Table of band gaps for crystals of four elements

The following band gaps of 14 crystals of four elements come from calculations I ran in VASP 6.6.1 with G0W0@HSE06. The crystal structures were relaxed beforehand with HSE06. I did not calculate the mean atomic mass. It follows from the chemical formula.

```
crystal,structure,band gap (eV),mean atomic mass (u)
Ca2Ti2SO5,Fmm2,4.935,28.8
Ba2TaBiO6,C2/m,3.842,76.1
Cd2Si2AsP3,C2,1.990,56.1
Ba2ZrSnO6,Fm-3m,6.673,58.1
Na3LiC2O6,P-6m2,6.431,16.3
Ba2BiSbO6,R-3,3.367,70.1
Ga2Cu2Se3S,C2,1.525,66.9
NaLiCO3,P6_3/mmc,6.201,15.0
ScAlIn2O6,C2/m,3.674,39.8
SrCaSn2O6,P4/mmm,4.141,46.1
YCuSeO,P4/nmm,2.394,61.9
Cd2Ge2AsP3,C2,1.575,67.2
Cd2Sn2AsP3,C2,1.030,78.8
Al4InSb4P,I-4,1.844,74.1
```

The band gap ranges from 1.030 eV for Cd2Sn2AsP3 to 6.673 eV for Ba2ZrSnO6. On the whole, the band gap falls as the mean atomic mass rises, though not for every pair. The tendency does not hold for Ba2TaBiO6 and Cd2Si2AsP3. Although Ba2TaBiO6 has the higher mean atomic mass, 76.1 u compared with 56.1 u, its band gap of 3.842 eV is larger than the 1.990 eV of Cd2Si2AsP3. Replacing one element by the next in its group lowers the band gap at every step (Cd2Si2AsP3 1.990 eV, Cd2Ge2AsP3 1.575 eV, Cd2Sn2AsP3 1.030 eV).